Crystals of space group P-3m1: volume per atom and density of states near the Fermi level

We ran PBEsol calculations in GPAW for 10 crystals of space group P-3m1. The table shows the resulting volume per atom and density of states near the Fermi level.

```
crystal     volume per atom (Å³)  DOS within 0.2 eV of the Fermi level (states/eV per atom)
ZnPb2TeSe2                  26.1                                                        0.0
HfWN2                       10.7                                                        0.2
GeSn                        28.6                                                        0.2
Ni2RuSi6                    13.7                                                        0.3
Sc3Si2Cl                    19.7                                                        0.4
GaAuSe2                     20.0                                                        0.4
InAgSn2                     25.3                                                        0.4
Ta2VC3                      10.3                                                        0.4
Fe2Si                       10.5                                                        0.6
VCr5C4                       9.5                                                        0.9
```

- Where the volume per atom is larger, the density of states near the Fermi level is usually lower.
- InAgSn2 is an exception. Its volume per atom is larger than that of HfWN2 (25.3 Å³ against 10.7 Å³), but its density of states near the Fermi level is higher (0.4 states/eV per atom against 0.2 states/eV per atom).
- A further case is GaAuSe2 against Ni2RuSi6. With 20.0 Å³, GaAuSe2's volume per atom is larger than the 13.7 Å³ of Ni2RuSi6. Even so, GaAuSe2's density of states near the Fermi level of 0.4 states/eV per atom is higher than the 0.3 states/eV per atom of Ni2RuSi6.
- Compare HfWN2 and Fe2Si. Their volume per atom is almost the same, 10.7 Å³ and 10.5 Å³, but the density of states near the Fermi level differs: 0.2 states/eV per atom against 0.6 states/eV per atom.